Computed lattice parameter a, density and density of states near the Fermi level for crystals of space group Pm-3m that contain nitrogen

What follows are the calculated lattice parameter a, density and density of states near the Fermi level of 6 crystals of space group Pm-3m that contain nitrogen. The method was AM05, and the program was Quantum ESPRESSO 7.5. The calculations did not produce the mean atomic mass. It follows from the formula of each crystal.

```
crystal,a (Å),density (g/cm³),DOS within 0.2 eV of the Fermi level (states/eV per atom),mean atomic mass (u)
Ta4N,4.25,15.995,0.67,147.56
Hf3CuN4,4.45,12.365,0.29,81.88
Nb4N,4.25,8.328,0.94,77.13
MgHf3N4,4.46,11.502,0.15,76.98
Hf3CdN4,4.54,12.451,0.16,87.99
Mn4N,3.68,7.797,0.97,46.75
```

There is a clear tendency here. The lattice parameter a is usually smaller when the density of states near the Fermi level is higher. The tendency does not hold for Hf3CdN4 and MgHf3N4. Of the two, Hf3CdN4 has the higher density of states near the Fermi level, at 0.16 states/eV per atom compared with 0.15 states/eV per atom. But its lattice parameter a of 4.54 Å is larger than the 4.46 Å of MgHf3N4. Mn4N has the highest density of states near the Fermi level in the table. The lowest belongs to MgHf3N4.